### Lattice parameter a and density for a set of crystals of space group P-42m that contain antimony

For 11 crystals of space group P-42m that contain antimony, the table gives the lattice parameter a and density. These are calculated values, obtained with PBEsol in VASP 6.6.1. Unlike the other columns, the mean atomic mass comes from the formula alone and needs no calculation.

<table>
<tr><th>crystal</th><th>a (Å)</th><th>mean atomic mass (u)</th><th>density (g/cm³)</th></tr>
<tr><td>Zn5CdSb4</td><td>6.394</td><td>92.64</td><td>6.1</td></tr>
<tr><td>Al2GaInSb4</td><td>6.246</td><td>90.69</td><td>5.0</td></tr>
<tr><td>Al4Bi2SbAs</td><td>6.123</td><td>90.32</td><td>5.2</td></tr>
<tr><td>In4SbAsP2</td><td>6.086</td><td>89.74</td><td>5.3</td></tr>
<tr><td>Mg2CdCu3Sb4</td><td>6.072</td><td>83.87</td><td>5.8</td></tr>
<tr><td>Ga4Sb2AsP</td><td>5.827</td><td>78.54</td><td>5.3</td></tr>
<tr><td>Ga4SbAsP2</td><td>5.657</td><td>67.19</td><td>4.9</td></tr>
<tr><td>Al4SbAsP2</td><td>5.693</td><td>45.82</td><td>3.3</td></tr>
<tr><td>B4SbAs2P</td><td>4.835</td><td>43.23</td><td>5.1</td></tr>
<tr><td>Al4SbAsN2</td><td>4.775</td><td>41.58</td><td>4.2</td></tr>
<tr><td>Al2GaSbN4</td><td>4.627</td><td>37.68</td><td>5.0</td></tr>
</table>

Of all entries, Zn5CdSb4 has the largest lattice parameter a (6.394 Å) and Al2GaSbN4 has the smallest lattice parameter a (4.627 Å). The mean atomic mass mostly follows the lattice parameter a. Crystals whose lattice parameter a is larger generally show a higher mean atomic mass. Compare Al4SbAsP2 with Ga4SbAsP2. The lattice parameter a is 5.693 Å for Al4SbAsP2 and 5.657 Å for Ga4SbAsP2, so Al4SbAsP2 has the larger lattice parameter a. Even so, its mean atomic mass is lower: 45.82 u against 67.19 u.